Crystals that contain sodium and their calculated mean nearest-neighbour distance and minimum direct gap

The table lists the mean nearest-neighbour distance and minimum direct gap of 14 crystals that contain sodium, all calculated with PBE in GPAW. These results do not settle whether every crystal here can be made. Some of them are only known on paper.

```
crystal     structure  mean nearest-neighbour distance (Å)  minimum direct gap (eV)
NaLiS2           P3m1                               2.4697                     1.03
NaMgAs         P4/nmm                               2.7994                     0.96
Na4NbSbAs4       I222                               2.7125                     1.30
Rb3NaH4          Pmmm                               2.7838                     2.38
NaYTeSe           R3m                               2.9937                     2.24
Na3BrCl2       I4/mmm                               2.8350                     4.57
NaLi4Tl3S4      P-43m                               2.8419                     1.43
RbNaICl          P4mm                               2.9829                     3.83
Cs2Na2PBr        P4mm                               3.2186                     0.42
NaCuTe         P4/nmm                               2.8766                     0.62
K2NaCl3        I4/mmm                               2.9681                     4.88
Na2TaNbO6        P4mm                               2.0610                     2.54
NaCu7O4          C2/m                               1.8902                     0.78
NaNbN2           R-3m                               2.2133                     1.31
```

Sorting by minimum direct gap does not put the mean nearest-neighbour distance in any recognisable order. The mean nearest-neighbour distance spans from NaCu7O4, at 1.8902 Å, to Cs2Na2PBr, at 3.2186 Å.